Ionisation energy, minimum direct gap, surface energy and mean nearest-neighbour distance for a set of films with (111) faces

We consider 7 films with (111) faces. Their ionisation energy, minimum direct gap, surface energy and mean nearest-neighbour distance, given in the table, are results of r2SCAN calculations carried out in the unnamed plane-wave code.

```
crystal        crystal structure    film  ionisation energy (eV)  minimum direct gap (eV)  surface energy (J/m²)  mean nearest-neighbour distance (Å)
Mg2C(111)           antifluorite  18.8 Å                    3.02                      1.1                  0.966                                 2.35
Li2Se(111)          antifluorite  17.4 Å                    4.75                      3.8                  0.337                                 2.57
Cu2O(111)                  Pn-3m   7.3 Å                    4.85                      0.8                  0.992                                 1.83
Cs2TeCl6(111)              Fm-3m   6.0 Å                    6.23                      3.3                  0.080                                 2.79
Cs2SnCl6(111)              Fm-3m  18.6 Å                    7.13                      3.3                  0.084                                 2.72
CaF2(111)               fluorite   9.4 Å                    8.48                      7.8                  0.495                                 2.34
CdF2(111)               fluorite  15.8 Å                    8.60                      4.2                  0.476                                 2.33
```

Of the crystals in the table, Cu2O(111) has the highest surface energy, at 0.992 J/m², and Cs2TeCl6(111) the lowest, at 0.080 J/m². On the whole, crystals with a higher surface energy have a smaller mean nearest-neighbour distance. The tendency does not hold in every case. Compare Mg2C(111) and CdF2(111): the former has the higher surface energy (0.966 J/m² against 0.476 J/m²), but its mean nearest-neighbour distance is larger (2.35 Å against 2.33 Å).